Using Quantum ESPRESSO and PBE, we calculated the formation energy, Fermi velocity and volume per atom of 10 crystals that contain tungsten, and the table that follows lists them for each crystal.

\begin{tabular}{lrrrr}
\hline
crystal & structure & formation energy (eV/atom) & mean Fermi velocity (×10⁵ m/s) & volume per atom (Å³) \\
\hline
VWC2 & Pmm2 & -0.14 & 2.920 & 9.94 \\
TiWN2 & P-3m1 & -0.92 & 4.122 & 9.95 \\
WMoN2 & Imm2 & -0.23 & 5.742 & 10.26 \\
WN & rock salt & 0.31 & 8.312 & 10.31 \\
TaWSiN & Pmm2 & -0.18 & 4.527 & 13.38 \\
PtW & Pmma & -0.25 & 3.899 & 15.53 \\
PtW3 & Cu3Au type & -0.01 & 6.086 & 15.85 \\
NbW2Mo & P4mm & -0.07 & 7.359 & 16.46 \\
TaW2 & P-3m1 & -0.08 & 7.159 & 16.70 \\
TaW & CsCl type & -0.09 & 6.713 & 17.02 \\
\hline
\end{tabular}

Of all the crystals here, WN has the highest Fermi velocity (8.312 ×10⁵ m/s), while VWC2 has the lowest (2.920 ×10⁵ m/s). If you plot the Fermi velocity against the formation energy, most points follow a rising trend, so a higher formation energy usually means a higher Fermi velocity. You can see an exception in VWC2 and TiWN2: VWC2 has the higher formation energy of the two, −0.14 eV/atom compared with −0.92 eV/atom, and still its Fermi velocity (2.920 ×10⁵ m/s) is lower than that of TiWN2 (4.122 ×10⁵ m/s). Likewise, the Fermi velocity of PtW3, 6.086 ×10⁵ m/s, is lower than that of TaW2, 7.159 ×10⁵ m/s, even though the formation energy of PtW3 is higher (−0.01 eV/atom versus −0.08 eV/atom). Keep in mind that PBE usually gives slightly larger volumes than measured, and therefore slightly too low densities.